The effective hole mass and band gap shown here for 6 crystals of four elements come from PBE+rVV10L calculations run in VASP 6.6.1. The crystal structures had been relaxed with PBE before these calculations.

| crystal | structure | hole mass (mₑ) | band gap (eV) |
|---|---|---|---|
| Y6ScInN8 | P2/m | 0.4 | 0.49 |
| YScGa2N4 | R3m | 0.5 | 0.73 |
| NaLuSeS | I4_1md | 0.5 | 1.92 |
| ZrHf2Pb3O9 | Cmm2 | 0.6 | 2.19 |
| CsTlIBr | P4/mmm | 0.6 | 2.74 |
| Sr2ZrTiO6 | Amm2 | 1.4 | 2.82 |

Crystals with a larger band gap mostly have a larger effective hole mass as well. Band gap ranges from 0.49 eV for Y6ScInN8 to 2.82 eV for Sr2ZrTiO6.